# Calculated density of states near the Fermi level and work function for films with (110) faces

For 18 films with (110) faces the table gives density of states near the Fermi level and work function, each value calculated at the PBEsol level with GPAW. All crystal structures had been relaxed with PBE before these calculations were run.

| crystal | crystal structure | film | DOS within 0.2 eV of the Fermi level (states/eV per atom) | work function (eV) |
|---|---|---|---|---|
| Zr2InTlC2N2(110) | – | 9 Å, Tl at the surface | 0.374 | 3.34 |
| TiGa2Co3(110) | – | 12 Å, Ti at the surface | 0.829 | 4.70 |
| Al2Pt(110) | antifluorite | 4.2 Å | 0.796 | 4.57 |
| AlPd(110) | CsCl type | 10.9 Å | 0.359 | 4.90 |
| Zr3Te2S(110) | – | 8 Å, Te at the surface | 0.866 | 4.00 |
| TaNi2(110) | I4/mmm | 11.2 Å | 0.582 | 4.84 |
| TiH2(110) | fluorite | 7.8 Å | 0.497 | 3.22 |
| ZrTaC2(110) | P4/mmm | 4.6 Å | 0.312 | 3.29 |
| ScAg(110) | CsCl type | 7.3 Å | 1.240 | 3.63 |
| Nb3Mo4(110) | C2/m | 9.2 Å | 1.030 | 3.85 |
| Mg3ScCd2(110) | – | 8 Å, Sc at the surface | 0.751 | 3.46 |
| TiVSi4(110) | F222 | 4.1 Å | 0.681 | 4.01 |
| CoNiSi2(110) | Pmc2_1 | 11.0 Å | 0.484 | 4.60 |
| HfC(110) | – | 10 Å, Hf at the surface | 0.307 | 3.60 |
| Li2PtSb(110) | F-43m | 4.5 Å | 0.410 | 3.65 |
| Na3Y3Zn2InAg3(110) | – | 8 Å, Zn at the surface | 0.853 | 3.21 |
| AlCo(110) | CsCl type | 16.2 Å | 0.489 | 4.88 |
| Au(110) | fcc | 13.2 Å | 0.323 | 5.08 |

If you try to line up the work functions against the densities of states near the Fermi level, no clear pattern comes out for these crystals. With work functions of 3.63 eV and 3.65 eV, ScAg(110) and Li2PtSb(110) are practically level, while their densities of states near the Fermi level, 1.240 states/eV per atom and 0.410 states/eV per atom, differ clearly. The 3 crystals that contain aluminium have a mean work function of 4.78 eV, while the others average 3.90 eV.